**Refractive index, lattice parameter a, static permittivity and minimum optical phonon frequency of crystals of space group Fm-3m**

The following refractive index, lattice parameter a, static permittivity and minimum optical phonon frequency values were obtained from unnamed-code calculations with r2SCAN+D3(BJ)-ATM. The set comprised 6 crystals of space group Fm-3m.

```
crystal,long-wavelength refractive index,a (Å),static relative permittivity,min. optical phonon at Γ (cm⁻¹)
Cs2SiF6,1.4,8.8345,4.70,68.6
Cs2SnF6,1.4,9.1048,5.45,62.3
Cs2SeBr6,2.0,10.7642,7.36,42.1
Sr2NbAlO6,2.1,7.7712,24.85,40.8
Sr2NbGaO6,2.1,7.8769,33.05,-97.2
Sr2NbInO6,2.1,8.1582,103.77,-170.9
```

- As a rule, where the refractive index was higher, the lattice parameter a was smaller.
- Cs2SeBr6 and Cs2SiF6 went against this trend. Cs2SeBr6 had the higher refractive index of the two (2.0 against 1.4), yet its lattice parameter a was larger: 10.7642 Å against 8.8345 Å.
- Of all entries, Cs2SeBr6 had the largest lattice parameter a (10.7642 Å) and Sr2NbAlO6 the smallest (7.7712 Å).

In the phonon table, imaginary frequencies were recorded as negative values. Any such value indicated that the structure was not stable in the form calculated.